Table: density of states near the Fermi level and mean nearest-neighbour distance for films that contain gold

I calculated the density of states near the Fermi level and mean nearest-neighbour distance of 18 films that contain gold with PBEsol in the unnamed plane-wave code. The results are in the table.

| crystal | crystal structure | film | DOS within 0.2 eV of the Fermi level (states/eV per atom) | mean nearest-neighbour distance (Å) |
|---|---|---|---|---|
| AgAu3(100) | I4/mmm | 6.1 Å | 0.27 | 2.833 |
| AgAu4(10-11) | R-3m | 5.0 Å | 0.30 | 2.752 |
| Ga3Au2Sn(111) | – | 14 Å, Sn at the surface | 0.33 | 2.645 |
| Zn3Ga3Au2Hg(10-10) | – | 12 Å, Hg at the surface | 0.35 | 2.660 |
| AuSn(10-10) | NiAs type | 15.0 Å | 0.42 | 2.792 |
| InAu3BiSb(010) | P2_1/m | 4.1 Å | 0.43 | 2.733 |
| AuPd2Te6(10-10) | P-31m | 12.3 Å | 0.52 | 2.634 |
| Li2Mg4CoAu(11-20) | R-3m | 11.3 Å | 0.56 | 2.666 |
| Au7Pt2(110) | – | 13 Å, Pt at the surface | 0.61 | 2.733 |
| Th2Cu3Au(10-11) | – | 10 Å, Au at the surface | 0.84 | 2.650 |
| Nb2Au3(110) | I4/mmm | 8.1 Å | 0.89 | 2.799 |
| Hf10Au2Pd3(100) | – | 8 Å, Au at the surface | 0.90 | 2.814 |
| TiAu(110) | – | 7 Å, Au at the surface | 1.08 | 2.680 |
| Hf2Au(110) | I4/mmm | 11.3 Å | 1.10 | 2.865 |
| AuPd(110) | P4/mmm | 6.0 Å | 1.10 | 2.790 |
| Ti3CuAu2(110) | – | 7 Å, Cu at the surface | 1.12 | 2.602 |
| Hf4ZnAu(110) | – | 9 Å, Zn at the surface | 1.35 | 2.872 |
| Ta8Au(001) | I4/mmm | 3.4 Å | 1.44 | 2.629 |

For this set, the mean nearest-neighbour distance and the density of states near the Fermi level appear unrelated. The mean nearest-neighbour distance ranges from 2.602 Å for Ti3CuAu2(110) to 2.872 Å for Hf4ZnAu(110). Close in mean nearest-neighbour distance (2.660 Å for Zn3Ga3Au2Hg(10-10), 2.650 Å for Th2Cu3Au(10-11)), the two differ clearly in density of states near the Fermi level: 0.35 states/eV per atom and 0.84 states/eV per atom.